We calculated the density of states near the Fermi level, volume per atom and net spin moment per atom of 6 crystals that contain vanadium. The method was OFR2, and the program was VASP.

```
crystal   structure  DOS within 0.2 eV of the Fermi level (states/eV per atom)  volume per atom (Å³)  net moment per atom (μB)
Ti3VN4        Pm-3m                                                        0.6                   9.3                       0.2
MgVN2      P6_3/mmc                                                        0.2                   9.0                       0.2
V3Cu          Pm-3n                                                        1.4                  12.7                       0.3
VAu3     Cu3Au type                                                        0.8                  16.7                       0.9
VRh       CsCl type                                                        1.3                  13.7                       0.9
VPt       CsCl type                                                        1.6                  14.8                       1.1
```

The volume per atom and the net spin moment per atom tend to rise together. A larger volume per atom usually comes with a larger net spin moment per atom. Compare VAu3 and VPt: volume per atom 16.7 Å³ and 14.8 Å³, net spin moment per atom 0.9 μB and 1.1 μB. Here the crystal with the larger volume per atom has the smaller net spin moment per atom, against the trend.